We calculated the distance to the site's neighbours and change in volume per atom of 11 point defects in crystals that contain zinc using CHGNet 0.3.0 as implemented in the chgnet package, and the results are collected in the following table.

```
crystal	crystal structure	defect	mean distance to neighbours (Å)	change in volume (%)
ZnN2O6	Pa-3	Al-doped, cell of 36 atoms	1.92	-2.30
ZnGeN2	R3m	V-doped, cell of 28 atoms	1.96	-0.03
Mg5Zn2O7	R-3m	6.67% Li	2.19	-0.24
MnZn2NiTe4	Pmm2	12.5% P, +2% biaxial strain in the (001) plane	2.40	-4.75
Zn5HgTeS5	P3m1	Li-doped, cell of 36 atoms	2.42	0.01
ZnCu2GeTe4	I-4	25% Co, +0.8% biaxial strain in the (001) plane	2.42	-1.76
ZnSe	wurtzite	12.5% Fe, +2% biaxial strain in the (0001) plane	2.54	0.26
Mg3Zn5Te8	Pmm2	Al-doped, cell of 32 atoms	2.66	0.21
ZnRu2Si	P4/mmm	6.25% Fe	2.67	-0.64
ZnInAsTe	R3m	Br-doped, cell of 28 atoms	2.92	0.87
Mg2ZnCdS4	R-3m	25% Cl	3.05	17.83
```

Among the crystals in the table, Mg2ZnCdS4 with 25% Cl has the largest distance to the site's neighbours (3.05 Å), whereas Al-doped ZnN2O6 has the smallest (1.92 Å). The distance to the site's neighbours and the change in volume per atom tend to increase together, so that crystals whose distance to the site's neighbours is larger mostly show a larger change in volume per atom. Not all pairs follow the trend. For ZnCu2GeTe4 with 25% Co, the distance to the site's neighbours is larger than for V-doped ZnGeN2 (2.42 Å against 1.96 Å), while the change in volume per atom of ZnCu2GeTe4 with 25% Co (−1.76 %) is smaller than that of V-doped ZnGeN2 (−0.03 %).